The maximum shift of a host atom and outward shift of the neighbours of point defects in crystals that contain gallium

The 15 point defects in crystals that contain gallium in the following table are characterised by their maximum shift of a host atom and outward shift of the neighbours, each value being the result of a calculation with PET-OMat-S in UPET.

| crystal | crystal structure | defect | max. shift of a host atom (Å) | mean outward shift of neighbours (Å) |
|---|---|---|---|---|
| GaInP2 | P3m1 | P vacancy (site 1 of 6), cell of 35 atoms | 0.31 | -0.20 |
| Al2GaIn2P5 | Imm2 | Al-on-In antisite, cell of 30 atoms | 0.16 | -0.15 |
| YGa5Co | P4/mmm | Y vacancy, cell of 27 atoms | 0.19 | -0.13 |
| Al3Ga2In2Sb7 | R3m | Ga-on-In antisite (site 1 of 2), cell of 42 atoms | 0.14 | -0.13 |
| Ga3AlAs4 | P3m1 | Ga vacancy (site 1 of 3), cell of 31 atoms | 0.28 | -0.11 |
| Ga2FeSe4 | P-42m | Ga vacancy, cell of 27 atoms | 0.19 | -0.11 |
| Ga5Sb2As3 | Cm | As vacancy (site 1 of 3), cell of 29 atoms | 0.66 | -0.09 |
| Al2GaInP4 | R3m | Ga vacancy, cell of 31 atoms | 0.20 | -0.05 |
| GaP | R-3m | P-on-Ga antisite, +0.75% biaxial strain in the (0001) plane, cell of 28 atoms | 0.07 | -0.04 |
| Al7Ga | Cmmm | Ga-on-Al antisite (next to 12 Al), cell of 32 atoms | 0.02 | 0.01 |
| Ga2TeSe | – | Ga-on-Se antisite, sheet, cell of 36 atoms | 0.19 | 0.08 |
| Al2GaSb2As | P3m1 | As-on-Al antisite (next to 1 As and 3 Sb), cell of 24 atoms | 0.12 | 0.12 |
| Ga3InN4 | P3m1 | In vacancy, cell of 31 atoms | 0.20 | 0.16 |
| GaIn3Cu4O8 | P-3m1 | In vacancy (site 2 of 2), cell of 47 atoms | 0.27 | 0.26 |
| GaN | wurtzite | Ga vacancy, +4.5% biaxial strain in the (0001) plane, cell of 35 atoms | 0.33 | 0.29 |

Among these crystals the maximum shift of a host atom is largest for the As vacancy in Ga5Sb2As3, at 0.66 Å, and smallest for the Ga-on-Al antisite in Al7Ga, at 0.02 Å. If one sets the outward shift of the neighbours against the maximum shift of a host atom, no consistent pattern emerges for these crystals. A mean maximum shift of a host atom of 0.35 Å is found for the 3 crystals that contain arsenic, and of 0.19 Å for the rest.